**Computed band gap and elastic constant C44 for a set of crystals of three elements**

This table gathers calculated values of the band gap and elastic constant C44 for 7 crystals of three elements. All of them come from PBE+D3 calculations run in CP2K 2026.2.

```
crystal	structure	band gap (eV)	C44 (GPa)
AlInP2	R3m	1.40	33.0
Al3Sb2As	I-4m2	1.02	42.2
LaLuO3	P3m1	4.11	68.8
K4HI3	P4/mmm	3.43	3.3
NaLiS	half-Heusler	3.18	13.0
GaAgSe2	I-42d	0.28	20.4
GaInS2	R3m	0.83	12.8
```

Of the crystals in the table, LaLuO3 has the largest band gap, at 4.11 eV, and GaAgSe2 the smallest band gap, at 0.28 eV. Within this set of crystals, the band gap does not depend on the elastic constant C44 in any evident manner. For NaLiS and GaInS2, the elastic constant C44 is almost equal, at 13.0 GPa and 12.8 GPa, whereas the band gap is clearly different, at 3.18 eV and 0.83 eV. Band gaps calculated with PBE+D3 are usually smaller than measured ones.